The table below lists the outward shift of the neighbours and maximum shift of a host atom of 7 point defects in crystals that contain aluminium, calculated with GFN1-xTB in tblite.

| crystal | crystal structure | defect | mean outward shift of neighbours (Å) | max. shift of a host atom (Å) |
|---|---|---|---|---|
| Al3Ga2As2P3 | Cm | As-on-Ga antisite (next to 2 As and 2 P), cell of 30 atoms | 0.125 | 0.5 |
| Al5As4P | R3m | As-on-Al antisite (site 1 of 5), cell of 40 atoms | 0.249 | 0.3 |
| Ga3AlAs4 | I-42m | As-on-Al antisite, cell of 40 atoms | 0.248 | 0.2 |
| Al3As2P | I-4m2 | As-on-Al antisite (next to 4 As), cell of 54 atoms | 0.233 | 0.2 |
| Al6GaAs2P5 | R3m | As-on-P antisite (site 1 of 5), cell of 42 atoms | 0.055 | 0.1 |
| Al5GaAs4P2 | Cm | As-on-P antisite, cell of 36 atoms | 0.051 | 0.1 |
| AlGa3As2P2 | R3m | As-on-P antisite (site 2 of 2), cell of 32 atoms | 0.037 | 0.0 |

Where the maximum shift of a host atom is larger, the outward shift of the neighbours is usually larger too. Compare the As-on-Ga antisite in Al3Ga2As2P3 and the As-on-Al antisite in Ga3AlAs4. The maximum shift of a host atom of the As-on-Ga antisite in Al3Ga2As2P3 (0.5 Å) is larger than that of the As-on-Al antisite in Ga3AlAs4 (0.2 Å), but the outward shift of the neighbours of the As-on-Ga antisite in Al3Ga2As2P3 (0.125 Å) is smaller than that of the As-on-Al antisite in Ga3AlAs4 (0.248 Å). At the two ends of the maximum shift of a host atom range stand the As-on-Ga antisite in Al3Ga2As2P3, at the top with 0.5 Å, and the As-on-P antisite in AlGa3As2P2, at the bottom with 0.0 Å.